**Table of films that contain niobium with density of states near the Fermi level, surface energy and work function**

The numbers below are calculated, not measured: density of states near the Fermi level, surface energy and work function for 10 films that contain niobium, obtained with PBE in VASP.

```
crystal          crystal structure    film  DOS within 0.2 eV of the Fermi level (states/eV per atom)  surface energy (J/m²)  work function (eV)
ZrNbCN(110)                 P4/mmm   6.9 Å                                                      0.423                  1.297                2.94
TiNb2C3(010)                  Immm   4.4 Å                                                      0.433                  1.665                3.49
NbWSi4(010)                   Cmmm  12.1 Å                                                      0.444                  2.121                4.31
TiNbSi4(010)                  Amm2   7.1 Å                                                      0.494                  1.798                4.56
TaNbAsP(11-20)                P3m1   8.4 Å                                                      0.588                  2.160                4.18
TaNbGa6(110)                  Cmme   6.9 Å                                                      0.591                  1.247                4.31
Ti2NbCN2(10-10)              P-3m1   5.3 Å                                                      0.787                  2.538                3.93
NbW2(010)                     Cmmm   4.5 Å                                                      1.108                  2.826                4.52
NbWMo(010)                    Fmm2   6.8 Å                                                      1.144                  2.870                4.69
TaNb3(110)                   Fm-3m   9.4 Å                                                      1.370                  2.136                4.58
```

On the whole, density of states near the Fermi level and surface energy rise together here. Where the density of states near the Fermi level is higher, the surface energy is usually higher as well. Compare TaNbGa6(110) with NbWSi4(010). Although TaNbGa6(110) has the higher density of states near the Fermi level, 0.591 states/eV per atom against 0.444 states/eV per atom, its surface energy of 1.247 J/m² is lower than that of NbWSi4(010), 2.121 J/m². The density of states near the Fermi level hardly separates TaNbAsP(11-20) (0.588 states/eV per atom) from TaNbGa6(110) (0.591 states/eV per atom), but the surface energy does: 2.160 J/m² for the first and 1.247 J/m² for the second. Averaged over the 3 crystals that contain tungsten, the surface energy comes to 2.606 J/m², compared with 1.834 J/m² for the remaining ones. The surface energy ranges from 1.247 J/m² for TaNbGa6(110) up to 2.870 J/m² for NbWMo(010).